Maximum gap near the Fermi level and maximum shift of a host atom of fluorine interstitials

Calculations with PBE, run in GPAW 26.7.0, provide the maximum gap near the Fermi level and maximum shift of a host atom of the 7 fluorine interstitials listed below.

| crystal | crystal structure | defect | max. gap near the Fermi level (eV) | max. shift of a host atom (Å) |
|---|---|---|---|---|
| SiC | P6_3mc | F interstitial, cell of 49 atoms | 1.844 | 0.1 |
| ZnS | wurtzite | F interstitial, cell of 37 atoms | 2.155 | 0.2 |
| Cd2HgSeS2 | P3m1 | F interstitial, cell of 25 atoms | 0.338 | 0.3 |
| AlGa5As6 | P3m1 | F interstitial, cell of 37 atoms | 0.294 | 0.3 |
| SiGeO4 | C222_1 | F interstitial, cell of 25 atoms | 3.514 | 0.5 |
| K2TiF6 | P-3m1 | F interstitial, cell of 28 atoms | 3.669 | 0.7 |
| GeC3 | P-4m2 | F interstitial, cell of 33 atoms | 0.553 | 1.8 |

At the upper end of the range of maximum shifts of a host atom stands the F interstitial in GeC3 with 1.8 Å, and at the lower end the F interstitial in SiC with 0.1 Å. In these data the maximum shift of a host atom shows no consistent dependence on the maximum gap near the Fermi level.